The band gap and ionisation energy given below for 10 films that contain hafnium come from calculations with HSE06@PBE in GPAW. Each structure was first relaxed with PBEsol, and these calculations started from the result.

| crystal | crystal structure | film | band gap (eV) | ionisation energy (eV) |
|---|---|---|---|---|
| HfGeO4(100) | Cmmm | 6.5 Å | 3.41 | 9.35 |
| HfO2(100) | rutile | 9.6 Å | 6.11 | 8.95 |
| Cs2HfCl6(111) | Fm-3m | 17.8 Å | 5.82 | 7.79 |
| Hf2SO3(001) | – | 10 Å, S at the surface | 4.02 | 7.56 |
| HfSnS4(100) | P2_1 | 6.2 Å | 2.45 | 7.27 |
| ZrHfO4(010) | P2_1/m | 3.6 Å | 5.54 | 7.25 |
| Li2HfO3(010) | C2/c | 4.5 Å | 3.60 | 5.92 |
| HfSO(001) | P2_13 | 8.4 Å | 3.31 | 5.78 |
| HfNF(110) | half-Heusler | 5.4 Å | 4.03 | 5.71 |
| Cs2HfS3(010) | P2_1/m | 7.7 Å | 3.62 | 4.99 |

At one end of the range sits HfO2(100), whose band gap is 6.11 eV, and at the other end sits HfSnS4(100), with 2.45 eV. Across this set, knowing the band gap of a crystal says little about its ionisation energy. Although the band gap is almost identical for Hf2SO3(001) (4.02 eV) and HfNF(110) (4.03 eV), the ionisation energy is 7.56 eV for the former and 5.71 eV for the latter. The mean band gap is 3.35 eV among the 4 crystals that contain sulfur and 4.75 eV among those that do not.